The table below gives the outward shift of the neighbours, gap between filled and empty levels and maximum shift of a host atom for 7 point defects in crystals that contain zirconium. All values were obtained from PBEsol calculations carried out in VASP 6.6.1.

```
crystal    crystal structure                                               defect  mean outward shift of neighbours (Å)  gap between filled and empty levels (eV)  max. shift of a host atom (Å)
Zr3HfO8                I-42m    Hf-on-Zr antisite (site 1 of 2), cell of 24 atoms                                -0.015                                      4.14                            0.0
ZrVF6                  Fm-3m                   Zr-on-V antisite, cell of 32 atoms                                 0.026                                      0.00                            0.1
ZrHfO4                  Pmmn                  Hf-on-Zr antisite, cell of 48 atoms                                -0.015                                      4.21                            0.0
Mg2ZrO4                 Imma                         Zr vacancy, cell of 27 atoms                                 0.204                                      0.00                            0.3
Zr3N4                  I-43d                         Zr vacancy, cell of 27 atoms                                 0.443                                      0.00                            0.8
ZrTi3O8                   Cm    Zr-on-Ti antisite (site 3 of 3), cell of 36 atoms                                 0.095                                      2.40                            0.1
ZrHfSn2O8                 Pm  O vacancy (next to 2 Sn and 1 Zr), cell of 23 atoms                                -0.037                                      1.27                            0.3
```

A larger gap between filled and empty levels is, for most of the crystals, accompanied by a smaller maximum shift of a host atom. Comparing the O vacancy in ZrHfSn2O8 and the Zr-on-V antisite in ZrVF6 shows a deviation from this behaviour, since the O vacancy in ZrHfSn2O8 combines a larger gap between filled and empty levels (1.27 eV against 0.00 eV) with a maximum shift of a host atom that is larger (0.3 Å against 0.1 Å). For the 3 crystals that contain hafnium, we obtain a mean gap between filled and empty levels of 3.21 eV, while the rest average 0.60 eV.